The data set covers 15 films with (001) faces that contain silicon. For each of them the table gives the surface energy and mean nearest-neighbour distance, calculated with PET-OMAD-S in UPET 0.3.1.

\begin{tabular}{lrrrr}
\hline
crystal & crystal structure & film & surface energy (J/m²) & mean nearest-neighbour distance (Å) \\
\hline
SrSi2(001) & P4\_132 & 8.2 Å & 0.8 & 2.6339 \\
ZrSiO4(001) & I4\_1/a & 13.1 Å & 1.1 & 1.7357 \\
Pt2SiGe(001) & P2\_1/c & 7.3 Å & 1.5 & 2.3922 \\
PtSi(001) & Pnma & 9.0 Å & 1.7 & 2.4114 \\
ZrSi2(001) & Cmcm & 9.2 Å & 1.7 & 2.5236 \\
TiSi2(001) & Cmcm & 7.1 Å & 1.9 & 2.4593 \\
NiSi(001) & Pnma & 5.5 Å & 1.9 & 2.2271 \\
TaSi2(001) & Fddd & 8.7 Å & 2.2 & 2.5385 \\
W2MoSi6(001) & Fmmm & 13.6 Å & 2.2 & 2.5393 \\
HfPdSi(001) & Pnma & 3.8 Å & 2.2 & 2.4774 \\
HfTa2Si6(001) & C222 & 13.3 Å & 2.3 & 2.5697 \\
Ta2NbSi6(001) & C222 & 19.7 Å & 2.3 & 2.5596 \\
NbPdSi(001) & Pnma & 11.1 Å & 2.3 & 2.4923 \\
ReSi(001) & P2\_13 & 9.5 Å & 2.6 & 2.4300 \\
FeNiSi2(001) & P2\_1 & 13.4 Å & 2.9 & 2.2642 \\
\hline
\end{tabular}

The mean nearest-neighbour distance and the surface energy appear unrelated in this set of crystals. PtSi(001) and ReSi(001) show how far apart the surface energy can be at nearly equal mean nearest-neighbour distance: 2.4114 Å and 2.4300 Å for the mean nearest-neighbour distance, 1.7 J/m² and 2.6 J/m² for the surface energy. The mean nearest-neighbour distance is largest for SrSi2(001), at 2.6339 Å, and smallest for ZrSiO4(001), at 1.7357 Å.